### Computed ionisation energy, electron affinity and band gap of sheets that contain bromine

I calculated the ionisation energy, electron affinity and band gap of 10 sheets that contain bromine with HSE06 in VASP, and the results are in the table below. Before these calculations, the structures had been relaxed with PBE.

```
crystal	ionisation energy (eV)	electron affinity (eV)	band gap (eV)
TiBrN	7.0	5.4	1.6
Hg2SnBr6	7.0	4.6	2.4
HgSnBr6	7.9	5.0	2.9
CrBr3	7.6	4.6	3.0
ZnSnBr6	8.1	5.0	3.0
CdSnBr6	8.1	5.0	3.1
InBr	5.5	2.4	3.1
LiAlBr4	7.7	3.3	4.4
CdBr2	8.1	3.7	4.5
GdLuBr6	8.4	3.0	5.4
```

On the whole, the band gap tends to be smaller where the electron affinity is larger. This does not hold for ZnSnBr6 and Hg2SnBr6. Although ZnSnBr6 has a larger electron affinity, 5.0 eV against 4.6 eV, its band gap of 3.0 eV is larger than the 2.4 eV of Hg2SnBr6. GdLuBr6 has the largest band gap in the table, 5.4 eV, and TiBrN the smallest, 1.6 eV.